### Crystals that contain aluminium: calculated densities of states near the Fermi level

Calculated values of the densities of states near the Fermi level are presented for 17 crystals that contain aluminium. The calculations were carried out with Elk at the PBEsol level. Structural relaxation was carried out beforehand at the r2SCAN level. Values of the mean atomic mass are derived from the formula rather than from the calculations.

| crystal | DOS within 0.2 eV of the Fermi level (states/eV per atom) | mean atomic mass (u) |
|---|---|---|
| HfTaAl4 (F-43m) | 0.457 | 77.89 |
| Al3Ni2Cu3 (C2/m) | 0.342 | 48.62 |
| AlGaBi2 (P3m1) | 0.047 | 128.67 |
| AlMo (Cmmm) | 0.573 | 61.47 |
| CaAl2 (cubic Laves) | 0.474 | 31.35 |
| AlBSbN (P3m1) | 0.097 | 43.39 |
| AlNi (P2_13) | 0.352 | 42.84 |
| ScAl2 (P6/mmm) | 0.397 | 32.97 |
| Al2Mo3 (P4/mbm) | 0.838 | 68.36 |
| AlCu2Mo3 (P4/mmm) | 0.583 | 73.65 |
| TiTaAl6 (Cmmm) | 0.295 | 48.84 |
| TaAlRu2 (P4/mmm) | 0.229 | 102.52 |
| AlCu (P4/mmm) | 0.298 | 45.26 |
| Sc3AlCu2 (P4/mmm) | 0.669 | 48.16 |
| TaAl3 (I4/mmm) | 0.169 | 65.47 |
| Ti3AlCu2 (P4/mmm) | 1.035 | 49.61 |
| Ti3AlC (Pm-3m) | 0.599 | 36.52 |

Comparison of the mean atomic mass with the density of states near the Fermi level reveals no consistent trend across these crystals. For TiTaAl6 and Ti3AlCu2, the mean atomic mass differs only slightly (48.84 u versus 49.61 u), while the density of states near the Fermi level differs clearly (0.295 states/eV per atom versus 1.035 states/eV per atom). Of the crystals considered, Ti3AlCu2 has the highest density of states near the Fermi level, at 1.035 states/eV per atom, whereas AlGaBi2 has the lowest, at 0.047 states/eV per atom.